# Reading a table of crystals that contain scandium: minimum direct gap and effective electron mass

The minimum direct gap and effective electron mass of 14 crystals that contain scandium appear in the table that follows. They come from calculations with r2SCAN, carried out in the unnamed code. The crystal structures had been relaxed beforehand with PBE.

```
crystal	structure	minimum direct gap (eV)	electron mass (mₑ)
Sc2Al3BN6	Cm	3.31	0.812
ScAuO2	R-3m	2.35	0.628
Sc2Zn2CdO6	R3m	1.61	0.423
KScF4	I-4m2	6.77	2.588
ScInCdO4	R3m	1.64	0.268
La2ScAlO6	P4/mmm	3.42	0.636
Sc7AlN8	C2/m	1.52	0.278
Sc2SiGeO7	Cm	5.07	2.299
ScGa5N6	P3m1	2.27	0.203
ScAgSO	I-4m2	1.31	0.355
Sc2GaInO6	Cm	3.74	0.463
Sc2Ge3Te3Se3	C2/m	0.66	0.638
Sc2O3	Ia-3	4.39	1.152
YScAl2O6	P4/mmm	2.89	0.775
```

The effective electron mass and the minimum direct gap broadly rise together: the crystals with a larger effective electron mass are, for the most part, those with a larger minimum direct gap. Compare Sc2Ge3Te3Se3 with ScGa5N6: Sc2Ge3Te3Se3 has the larger effective electron mass, 0.638 mₑ as against 0.203 mₑ, and yet its minimum direct gap (0.66 eV) is smaller than that of ScGa5N6 (2.27 eV).

Compare La2ScAlO6 and Sc2Ge3Te3Se3. Their effective electron masses are nearly equal (0.636 mₑ and 0.638 mₑ), whereas the minimum direct gap is 3.42 eV for the one and 0.66 eV for the other. Looking down the effective electron mass column, the values run from 0.203 mₑ for ScGa5N6 up to 2.588 mₑ for KScF4.

Calculations of this sort leave open whether all of these crystals can be made. Some of them exist only on paper.